## Calculated band gap and effective electron mass of crystals that contain tin

We calculated the band gap and effective electron mass of 7 crystals that contain tin. The method was rSCAN. The calculations ran in VASP. Structure relaxation was done separately, with PBE. The mean atomic mass is not a result of the calculations. It follows from the formula.

\begin{tabular}{lrrrr}
\hline
crystal & structure & band gap (eV) & electron mass (mₑ) & mean atomic mass (u) \\
\hline
Ge5SnN8 & Pm & 1.8 & 0.214 & 42.4 \\
SnO2 & rutile & 1.3 & 0.194 & 50.2 \\
SrAl2SnO6 & P-3m1 & 1.4 & 0.419 & 35.6 \\
Mg2GeSnO6 & R3 & 3.6 & 0.321 & 33.6 \\
Pt2Sn2SeS7 & Cm & 0.9 & 0.455 & 77.6 \\
Ge2SnO6 & C2 & 3.0 & 0.490 & 40.0 \\
GeSnBi2O7 & Imma & 3.0 & 0.415 & 65.6 \\
\hline
\end{tabular}

In this table the mean atomic mass and the effective electron mass show no clear relation. No crystal in the table has an effective electron mass above that of Ge2SnO6, which is 0.490 mₑ. No crystal has one below that of SnO2, which is 0.194 mₑ.

These calculations do not settle whether each crystal can be made. Several may exist only on paper.